Calculations with PBEsol in the unnamed code gave the density, mean nearest-neighbour distance and maximum zone-centre phonon frequency without LO shift of 8 elemental crystals, which the table reports.

```
crystal  structure  density (g/cm³)  mean nearest-neighbour distance (Å)  max. phonon at Γ, no LO shift (cm⁻¹)
C         P6_3/mmc            3.546                                 1.53                                1310.2
Ge         diamond            5.277                                 2.46                                 285.3
Sn        P6_3/mmc            5.650                                 2.83                                 188.4
Si            C2/m            2.240                                 2.34                                 532.2
Si         diamond            2.326                                 2.35                                 508.4
Ge        P6_3/mmc            5.285                                 2.45                                 285.1
Sn         diamond            5.636                                 2.83                                 182.1
Ge            C2/m            5.074                                 2.44                                 301.3
```

C shows the highest maximum zone-centre phonon frequency without LO shift in the table, 1310.2 cm⁻¹. The lowest maximum zone-centre phonon frequency without LO shift, 182.1 cm⁻¹, belongs to Sn (diamond). As a tendency, the crystals with the larger mean nearest-neighbour distances have the lower maximum zone-centre phonon frequencies without LO shift. Ge (diamond) and Ge (P6_3/mmc) depart from this tendency. The mean nearest-neighbour distance of Ge (diamond) is larger (2.46 Å against 2.45 Å), but its maximum zone-centre phonon frequency without LO shift is higher (285.3 cm⁻¹ against 285.1 cm⁻¹).